**Table of bulk modulus, maximum zone-centre phonon frequency without LO shift and elastic constant C33 for crystals that contain copper**

This entry gives bulk modulus, maximum zone-centre phonon frequency without LO shift and elastic constant C33 for 17 crystals that contain copper. The values come from MACE-MPA-0 calculations in MACE 0.3.16.

```
crystal              bulk modulus (GPa)  max. phonon at Γ, no LO shift (cm⁻¹)  C33 (GPa)
GaCuBSe4 (I-4)                       42                                 488.7       52.2
Ca2CuSbO4 (P4/mmm)                   92                                 410.9      110.5
TiAlCuAg (P4mm)                     121                                 295.6      145.8
AlCuPt (P3m1)                       148                                 334.6      271.1
InCu3S3 (R-3)                        55                                 265.5       87.0
NiCu3Ir2 (P-3m1)                    203                                 231.3      301.6
Cs2K3CuTeO2 (P-4m2)                  20                                 599.6       42.4
Al2CuRu (P4mm)                      152                                 348.3      224.2
KLi2CuO2 (I4mm)                      46                                 628.0       83.8
CuAu (P4/mmm)                       132                                 185.5      141.3
Mn2Ni3Cu3 (P-4m2)                   152                                 251.5      203.0
CoCu2Ag (P6/mmm)                     88                                 310.4      134.4
NiCu2Ag (P4/mmm)                    129                                 219.8      149.3
Al3CoCu (P3m1)                      135                                 359.1      295.0
AlNiCu (I4mm)                       145                                 290.9      203.2
Cu5AuI6 (P3m1)                       38                                 145.8       66.5
YInCu2O4 (P-3m1)                    113                                 672.0      261.8
```

The highest bulk modulus is that of NiCu3Ir2, at 203 GPa. The lowest bulk modulus is that of Cs2K3CuTeO2, at 20 GPa. There is a tendency here. Crystals with a higher elastic constant C33 usually have a higher bulk modulus. An example that breaks the trend is Al3CoCu, whose elastic constant C33 of 295.0 GPa is higher than the 203.0 GPa of Mn2Ni3Cu3, but whose bulk modulus of 135 GPa is lower than the 152 GPa of Mn2Ni3Cu3. YInCu2O4 and CuAu also break the trend. YInCu2O4 has the higher elastic constant C33 (261.8 GPa against 141.3 GPa), but its bulk modulus of 113 GPa is lower than the 132 GPa of CuAu. The 4 crystals that contain nickel have a mean bulk modulus of 157 GPa. The others have a mean bulk modulus of 91 GPa.